Runs in SIESTA with PBE gave the densities of states near the Fermi level of the 8 crystals that contain carbon listed in the table. The mean atomic mass in the table was not calculated in these runs. It follows from the formula.

| crystal | DOS within 0.2 eV of the Fermi level (states/eV per atom) | mean atomic mass (u) |
|---|---|---|
| Si2Sn3C3 (Amm2) | 0.366 | 56.04 |
| TaSiC2 (R3m) | 0.380 | 58.26 |
| Hf2InC (P6_3/mmc) | 0.247 | 120.95 |
| ScRu3C (Pm-3m) | 0.684 | 72.04 |
| Ta6C2N (P312) | 0.311 | 124.86 |
| HfNb2CN2 (I4mm) | 0.303 | 67.39 |
| V2AlC (P6_3/mmc) | 0.575 | 35.22 |
| Si7C (R3) | 0.126 | 26.08 |

The density of states near the Fermi level was highest for ScRu3C (0.684 states/eV per atom) and lowest for Si7C (0.126 states/eV per atom). In this table, knowing the density of states near the Fermi level of a crystal said little about its mean atomic mass.